Crystals of three elements and their density of states near the Fermi level, minimum optical phonon frequency, Fermi velocity and volume per atom

Calculations with PBEsol in CP2K 2026.2 provide the density of states near the Fermi level, minimum optical phonon frequency, Fermi velocity and volume per atom of 12 crystals of three elements, which are given in the table below.

```
crystal     structure  DOS within 0.2 eV of the Fermi level (states/eV per atom)  min. optical phonon at Γ (cm⁻¹)  mean Fermi velocity (×10⁵ m/s)  volume per atom (Å³)
NbCoSb   half-Heusler                                                      1.549                            196.9                             2.1                  17.6
ScZnSb   half-Heusler                                                      0.751                            124.2                             4.9                  22.2
Li2TlCd         F-43m                                                      0.254                            110.4                            11.0                  19.3
SrAlGa          P-6m2                                                      0.526                            105.5                             4.9                  26.4
TiTaNb2       Heusler                                                      1.790                            131.1                             4.2                  17.3
BaCdSi2          Amm2                                                      0.425                             63.2                             5.4                  25.8
LiAl2Pd       Heusler                                                      0.225                            195.0                            10.7                  14.0
Cd2AgSn         F-43m                                                      0.497                             60.2                            10.6                  22.0
HfRuSi   half-Heusler                                                      1.247                            156.8                             3.1                  17.9
Li2TiAl       Heusler                                                      0.569                            236.0                             3.4                  14.6
W2SiB           P-6m2                                                      0.587                            149.1                             3.8                  12.9
Sc2ZnPb        P4/mmm                                                      0.690                             85.8                             3.3                  21.1
```

On the whole, the crystals with the larger volume per atom are those with the lower minimum optical phonon frequency. Not every pair follows this pattern. For NbCoSb the volume per atom is 17.6 Å³ and for W2SiB it is 12.9 Å³, so NbCoSb has the larger volume per atom, yet the minimum optical phonon frequency of NbCoSb, 196.9 cm⁻¹, is higher than the 149.1 cm⁻¹ of W2SiB.

The minimum optical phonon frequency ranges from 60.2 cm⁻¹ for Cd2AgSn to 236.0 cm⁻¹ for Li2TiAl. For the 3 crystals that contain cadmium, the minimum optical phonon frequency averages 77.9 cm⁻¹, against 153.4 cm⁻¹ for the other crystals.